Crystals of space group Fm-3m that contain oxygen, calculated formation energy and lattice parameter a

For 12 crystals of space group Fm-3m that contain oxygen, formation energy and lattice parameter a were calculated with PBEsol using Quantum ESPRESSO. The results are tabulated below.

```
crystal    formation energy (eV/atom)  a (Å)
SrIrPb2O6                     -1.2529  8.411
CaFe2GeO6                     -1.5400  7.429
Ca2NiMoO6                     -2.2107  7.696
NaTi2BiO6                     -2.4292  7.699
Sr2HfPbO6                     -2.5383  8.313
Ba2TaBiO6                     -2.5911  8.570
Ba2LaPO6                      -2.8519  8.188
Sr2HfSnO6                     -2.8607  8.152
Sr2ZrNbO6                     -3.1172  8.140
KLaTi2O6                      -3.1177  7.770
KLaZr2O6                      -3.1743  8.239
KLaHf2O6                      -3.2771  8.191
```

The lattice parameter a and the formation energy show no clear relation in this table. The formation energy is highest for SrIrPb2O6, at -1.2529 eV/atom, and lowest for KLaHf2O6, at -3.2771 eV/atom.